The table below gives the calculated density and volume per atom of 10 crystals of two elements, obtained with r2SCAN in the unnamed code.

\begin{tabular}{lrr}
\hline
crystal & density (g/cm³) & volume per atom (Å³) \\
\hline
Si2C (Fd-3m) & 3.419 & 11.0 \\
ThSi2 (I4\_1/amd) & 7.768 & 20.5 \\
ThSb (rock salt) & 9.069 & 32.4 \\
ThGa (Pnma) & 9.743 & 25.7 \\
Ag2Pd7 (P-31m) & 11.519 & 15.4 \\
Tl2Pt (I4/mcm) & 14.803 & 22.6 \\
NiPt (CsCl type) & 16.312 & 12.9 \\
YPt5 (P6/mmm) & 16.332 & 18.0 \\
GaPt3 (I4/mcm) & 18.159 & 15.0 \\
Ir4W (I4/m) & 21.860 & 14.5 \\
\hline
\end{tabular}

The density and the volume per atom do not appear to be related here in any clear way. For reference, density equals mean atomic mass divided by volume per atom, and the factor 1.6605 turns u/Å³ into g/cm³.